Calculations with MACE-MPA-0 in MACE give the volume per atom, shear modulus and formation energy of the 9 crystals of space group Pmmn listed below. Mean atomic masses are given by the formula of each crystal and are not results of the calculations.

<table>
<tr><th>crystal</th><th>volume per atom (Å³)</th><th>shear modulus (GPa)</th><th>formation energy (eV/atom)</th><th>mean atomic mass (u)</th></tr>
<tr><td>LiSbSe2</td><td>23.795</td><td>18.3</td><td>−0.6384</td><td>72</td></tr>
<tr><td>Gd4BiSbO4</td><td>20.718</td><td>32.6</td><td>−2.7567</td><td>102</td></tr>
<tr><td>NbNi2Ge</td><td>13.573</td><td>61.4</td><td>−0.3514</td><td>71</td></tr>
<tr><td>Ni3Si2Ge</td><td>12.101</td><td>62.3</td><td>−0.3525</td><td>51</td></tr>
<tr><td>Ru3Sb</td><td>14.957</td><td>68.5</td><td>0.1262</td><td>106</td></tr>
<tr><td>SiGeSn2O8</td><td>10.701</td><td>99.5</td><td>−1.9695</td><td>39</td></tr>
<tr><td>CrAl2N3</td><td>8.509</td><td>109.4</td><td>−0.9201</td><td>25</td></tr>
<tr><td>TiSiGe2O8</td><td>9.490</td><td>139.0</td><td>−2.3568</td><td>29</td></tr>
<tr><td>CoNiIr2Ru4</td><td>13.378</td><td>178.9</td><td>0.0696</td><td>113</td></tr>
</table>

The volume per atom and the mean atomic mass tend to rise together: a larger volume per atom usually comes with a higher mean atomic mass. LiSbSe2 and CoNiIr2Ru4 go against the tendency. With 23.795 Å³ against 13.378 Å³, the volume per atom of LiSbSe2 is larger, while its mean atomic mass, 72 u, is lower than that of CoNiIr2Ru4, 113 u. The 3 crystals that contain antimony have a mean volume per atom of 19.823 Å³, the others one of 11.292 Å³.